## Bulk modulus, minimum optical phonon frequency and density of crystals that contain germanium

Listed here are 7 crystals that contain germanium together with their bulk modulus, minimum optical phonon frequency and density, each value having been calculated at the LDA level in the unnamed code.

\begin{tabular}{lrrr}
\hline
crystal & bulk modulus (GPa) & min. optical phonon at Γ (cm⁻¹) & density (g/cm³) \\
\hline
Cs2GeI5Br (I4mm) & 18 & 17 & 5.3 \\
SiGe2SnPb8 (I4/mmm) & 49 & 34 & 9.2 \\
Si2Ge3Sn (P3m1) & 72 & 49 & 4.7 \\
Si2Ge3C (I-4m2) & 103 & 88 & 4.5 \\
CoNiPd2Ge4 (Pm) & 166 & 90 & 9.2 \\
SiGe2SnO8 (Cmm2) & 253 & 145 & 6.2 \\
Si3GeC2 (I-4m2) & 150 & 159 & 3.8 \\
\hline
\end{tabular}

As a rule, those crystals whose minimum optical phonon frequency is higher also have a bulk modulus that is higher. Not every pair follows the trend. Si3GeC2, whose minimum optical phonon frequency is higher than that of CoNiPd2Ge4 (159 cm⁻¹ versus 90 cm⁻¹), has a bulk modulus of 150 GPa, which is lower than the 166 GPa found for CoNiPd2Ge4. Of all the entries, Si3GeC2 shows the highest minimum optical phonon frequency (159 cm⁻¹) and Cs2GeI5Br the lowest (17 cm⁻¹).